Mean nearest-neighbour distance, band gap and density of crystals that contain cadmium

We calculate the mean nearest-neighbour distance, band gap and density of 17 crystals that contain cadmium. We use AM05 and run the calculations in Quantum ESPRESSO 7.5. The table below shows the results.

```json
[
  {"crystal": "CdAu (CsCl type)", "mean nearest-neighbour distance (Å)": 2.88, "band gap (eV)": 0.000, "density (g/cm³)": 14.038},
  {"crystal": "CdO (rock salt)", "mean nearest-neighbour distance (Å)": 2.36, "band gap (eV)": 0.000, "density (g/cm³)": 8.135},
  {"crystal": "CdTe (rock salt)", "mean nearest-neighbour distance (Å)": 3.01, "band gap (eV)": 0.000, "density (g/cm³)": 7.296},
  {"crystal": "Cd3Hg2Te5 (R3m)", "mean nearest-neighbour distance (Å)": 2.83, "band gap (eV)": 0.000, "density (g/cm³)": 6.516},
  {"crystal": "CaCdPd2 (Heusler)", "mean nearest-neighbour distance (Å)": 2.88, "band gap (eV)": 0.000, "density (g/cm³)": 8.258},
  {"crystal": "CdRh2Sn (Heusler)", "mean nearest-neighbour distance (Å)": 2.75, "band gap (eV)": 0.000, "density (g/cm³)": 11.350},
  {"crystal": "Cd3HgSeS3 (P3m1)", "mean nearest-neighbour distance (Å)": 2.55, "band gap (eV)": 0.312, "density (g/cm³)": 5.671},
  {"crystal": "ZnCdTeSe (Pmm2)", "mean nearest-neighbour distance (Å)": 2.57, "band gap (eV)": 0.525, "density (g/cm³)": 5.638},
  {"crystal": "CdSe (wurtzite)", "mean nearest-neighbour distance (Å)": 2.64, "band gap (eV)": 0.568, "density (g/cm³)": 5.599},
  {"crystal": "CdTe (wurtzite)", "mean nearest-neighbour distance (Å)": 2.83, "band gap (eV)": 0.704, "density (g/cm³)": 5.713},
  {"crystal": "ZnCdTe2 (R3m)", "mean nearest-neighbour distance (Å)": 2.69, "band gap (eV)": 0.745, "density (g/cm³)": 5.736},
  {"crystal": "In2CdSe4 (I-4)", "mean nearest-neighbour distance (Å)": 2.61, "band gap (eV)": 1.021, "density (g/cm³)": 5.382},
  {"crystal": "ZnCdSn2O6 (R3)", "mean nearest-neighbour distance (Å)": 2.07, "band gap (eV)": 1.191, "density (g/cm³)": 6.917},
  {"crystal": "MgCdSe2 (P-4m2)", "mean nearest-neighbour distance (Å)": 2.60, "band gap (eV)": 1.456, "density (g/cm³)": 4.452},
  {"crystal": "MgCdTe2 (P-4m2)", "mean nearest-neighbour distance (Å)": 2.81, "band gap (eV)": 1.462, "density (g/cm³)": 4.739},
  {"crystal": "ZnCdSi2O6 (R3)", "mean nearest-neighbour distance (Å)": 1.84, "band gap (eV)": 2.948, "density (g/cm³)": 5.265},
  {"crystal": "RbCdF3 (cubic perovskite)", "mean nearest-neighbour distance (Å)": 2.41, "band gap (eV)": 3.008, "density (g/cm³)": 4.792}
]
```

A similar density does not mean a similar band gap. MgCdTe2 has 4.739 g/cm³ and RbCdF3 has 4.792 g/cm³, but the band gap is 1.462 eV for MgCdTe2 and 3.008 eV for RbCdF3. The table shows a trend. The band gap is usually smaller in crystals whose density is higher. An exception is ZnCdSn2O6 against ZnCdTeSe: ZnCdSn2O6 has the higher density of the two (6.917 g/cm³ against 5.638 g/cm³), yet its band gap of 1.191 eV is larger than that of ZnCdTeSe (0.525 eV).